Calculated minimum direct gaps of crystals of space group C2/m

Calculations with TASK in VASP give the minimum direct gaps of the 6 crystals of space group C2/m listed in the table below. A word on the structures: they were relaxed with HSE06 before the calculations reported here. The mean atomic mass in the table is not a result of the calculations. It follows directly from the formula.

```
crystal    minimum direct gap (eV)  mean atomic mass (u)
HgPb4Te5                     0.960                 166.7
CdPb4Te5                     1.742                 157.9
ZnPb4Te5                     1.373                 153.2
Ba2TaBiO6                    3.527                  76.1
Ba2LaNbO6                    4.382                  60.2
Nb2O5                        3.942                  38.0
```

The minimum direct gap spans a range from 0.960 eV for HgPb4Te5 up to 4.382 eV for Ba2LaNbO6. Crystals with a larger minimum direct gap tend to have a lower mean atomic mass, though the rule is not without exceptions.

The tendency does not hold for CdPb4Te5 and ZnPb4Te5. Here the crystal with the larger minimum direct gap, CdPb4Te5 (1.742 eV against 1.373 eV), has the higher mean atomic mass: 157.9 u against 153.2 u. Along the series ZnPb4Te5 1.373 eV, CdPb4Te5 1.742 eV, HgPb4Te5 0.960 eV, in which a single element moves down its group, the minimum direct gap does not change monotonically. Averaged over the 3 crystals that contain lead, the minimum direct gap comes to 1.358 eV, compared with 3.950 eV for the rest.